### Calculated density and minimum direct gap for crystals that contain arsenic

The table lists density and minimum direct gap for 9 crystals that contain arsenic, calculated with HSE06 in VASP.

| crystal | density (g/cm³) | minimum direct gap (eV) |
|---|---|---|
| InAsO3 (R3m) | 5.043 | 4.94 |
| Ca8Bi3AsO2 (Amm2) | 4.841 | 1.92 |
| Al5InAs6 (P3m1) | 4.080 | 1.88 |
| Al2BAs3 (Imm2) | 4.110 | 1.78 |
| LiAsSe2 (R3m) | 4.766 | 1.72 |
| ZnSiSbAs (I2_12_12_1) | 4.917 | 1.06 |
| Ga3InAs4 (P-43m) | 5.345 | 0.92 |
| Ga2CdSnAs4 (I-42m) | 5.453 | 0.57 |
| InAs (zinc blende) | 5.545 | 0.43 |

Of all entries, InAs has the highest density at 5.545 g/cm³, while Al5InAs6 has the lowest at 4.080 g/cm³. As a rule, though not without exceptions, a crystal with a larger minimum direct gap has a lower density. InAsO3 and Al2BAs3 run against this: InAsO3 has the larger minimum direct gap (4.94 eV against 1.78 eV), yet its density is higher, 5.043 g/cm³ against 4.110 g/cm³.